Calculated values of change in volume per atom, distance to the site's neighbours, maximum gap near the Fermi level and substitution energy: silver-doped crystals

Calculated change in volume per atom, distance to the site's neighbours, maximum gap near the Fermi level and substitution energy are given below for 16 silver-doped crystals. All values were obtained with PBEsol using VASP.

| crystal | crystal structure | defect | change in volume (%) | mean distance to neighbours (Å) | max. gap near the Fermi level (eV) | substitution energy (eV) |
|---|---|---|---|---|---|---|
| SrF2 | fluorite | Ag-doped, cell of 24 atoms | -1.818 | 2.4229 | 4.6 | 9.3 |
| CdHg5Te6 | P1 | Ag-doped, cell of 24 atoms | -1.635 | 2.8010 | 0.2 | 0.5 |
| NaI | rock salt | Ag-doped, cell of 32 atoms | -1.321 | 3.0660 | 2.8 | 2.4 |
| MgCdTe2 | P-4m2 | Ag-doped, cell of 32 atoms | -0.644 | 2.7335 | 1.2 | 2.3 |
| CaMgF4 | P4/mmm | Ag-doped, cell of 24 atoms | -0.347 | 2.3131 | 4.6 | 9.2 |
| Be3CdO4 | Pm | Ag-doped, cell of 32 atoms | -0.322 | 2.2009 | 1.4 | 2.1 |
| Zn2TeSe | P3m1 | Ag-doped, cell of 36 atoms | 0.327 | 2.6274 | 0.6 | 1.2 |
| AlCuO2 | P6_3/mmc | Ag-doped, cell of 32 atoms | 1.269 | 2.0046 | 1.8 | 0.6 |
| Mg3Al2O6 | R3m | Ag-doped, cell of 44 atoms | 1.380 | 2.1446 | 2.2 | 6.5 |
| HfZnCu2S4 | I-4 | Ag-doped, cell of 32 atoms | 1.672 | 2.4748 | 1.3 | 0.4 |
| MgZnSi2O6 | R3 | Ag-doped, cell of 40 atoms | 1.850 | 2.1190 | 3.3 | 4.0 |
| Mg3ZnO4 | Cmmm | Ag-doped, cell of 32 atoms | 2.172 | 2.2436 | 1.8 | 3.8 |
| Mg4H7F | Amm2 | Ag-doped, cell of 24 atoms | 2.764 | 1.9256 | 2.4 | 3.5 |
| LiSiNO | Pca2_1 | Ag-doped, cell of 32 atoms | 3.223 | 2.2399 | 3.5 | 3.8 |
| MgF2 | P4_2/mnm | Ag-doped, −2.4% biaxial strain in the (001) plane, cell of 24 atoms | 3.371 | 2.1656 | 3.9 | 8.1 |
| SiO2 | P4_2/mnm | Ag-doped, cell of 24 atoms | 5.703 | 1.9858 | 3.5 | 10.6 |

Ag-doped NaI has the largest distance to the site's neighbours in the table, at 3.0660 Å, while Ag-doped Mg4H7F has the smallest, at 1.9256 Å. As a rule, though not always, a larger distance to the site's neighbours comes with a smaller change in volume per atom. Compare Ag-doped LiSiNO and Ag-doped AlCuO2: the distance to the site's neighbours is larger for Ag-doped LiSiNO (2.2399 Å as opposed to 2.0046 Å), yet the change in volume per atom of Ag-doped LiSiNO is larger, at 3.223 % against 1.269 %. Ag-doped HfZnCu2S4 and Ag-doped Be3CdO4 also run against the trend: Ag-doped HfZnCu2S4 has the larger distance to the site's neighbours (2.4748 Å against 2.2009 Å), yet its change in volume per atom of 1.672 % is larger than that of Ag-doped Be3CdO4 (-0.322 %). Ag-doped Be3CdO4 and Ag-doped MgF2 are well matched in distance to the site's neighbours (2.2009 Å, 2.1656 Å) yet far apart in change in volume per atom (-0.322 %, 3.371 %).

All defects are taken as neutral. Their energies refer to exchange of atoms with the pure elements.